Below are 13 point defects in crystals that contain niobium. For each one, the table shows the defect formation energy and outward shift of the neighbours that come out of our PBEsol calculations in Quantum ESPRESSO.

```
crystal     crystal structure                                                                 defect  defect formation energy (eV)  mean outward shift of neighbours (Å)
Ta2NbVC4                 Pmm2                       Nb-on-C antisite (site 4 of 4), cell of 32 atoms                         4.821                                  0.22
K2TaNbO6                 Amm2                              O vacancy (site 4 of 5), cell of 29 atoms                         5.443                                  0.16
LiNbO3                    R-3                                            O vacancy, cell of 39 atoms                         5.671                                  0.12
TaNbN2                   Imm2                                           Nb vacancy, cell of 35 atoms                         4.032                                  0.10
NbW2Si5Ge                  Cm             Ge-on-W antisite (next to 2 Ge and 8 Si), cell of 27 atoms                         4.202                                  0.09
KNbO3                    Amm2                              O vacancy (5-fold site), cell of 29 atoms                         5.457                                  0.06
YNbMo4                  F-43m                                     Y-on-Nb antisite, cell of 24 atoms                         0.288                                  0.03
Hf2NbN3                  Immm                                    Nb-on-Hf antisite, cell of 30 atoms                         1.385                                  0.03
TaNbCN                   Amm2                             Ta vacancy (site 1 of 3), cell of 23 atoms                         2.939                                  0.01
TiNb2AlC2                P3m1                      Al-on-Ti antisite (6-fold site), cell of 48 atoms                         3.268                                 -0.01
Nb5Se4                   I4/m                             Nb vacancy (7-fold site), cell of 26 atoms                        -0.983                                 -0.07
TaNbAs2                  Imm2  Nb vacancy, −2.4% biaxial strain in the (001) plane, cell of 35 atoms                         3.442                                 -0.08
NbRe3Te4S4                R3m                                     S-on-Re antisite, cell of 24 atoms                         2.557                                 -0.27
```

Defect formation energy and outward shift of the neighbours tend to move together here: a higher defect formation energy usually comes with a larger outward shift of the neighbours. Take the Nb vacancy in TaNbAs2 and the Y-on-Nb antisite in YNbMo4. The defect formation energy of the Nb vacancy in TaNbAs2 is higher, 3.442 eV against 0.288 eV, but its outward shift of the neighbours, -0.08 Å, is smaller than that of the Y-on-Nb antisite in YNbMo4, 0.03 Å. The defect formation energy runs from -0.983 eV for the Nb vacancy in Nb5Se4 up to 5.671 eV for the O vacancy in LiNbO3. Group the 3 crystals that contain oxygen together, and their mean defect formation energy comes to 5.524 eV. The rest come to 2.595 eV. All defects here carry no charge. Their energies refer to atoms exchanged with the pure elements.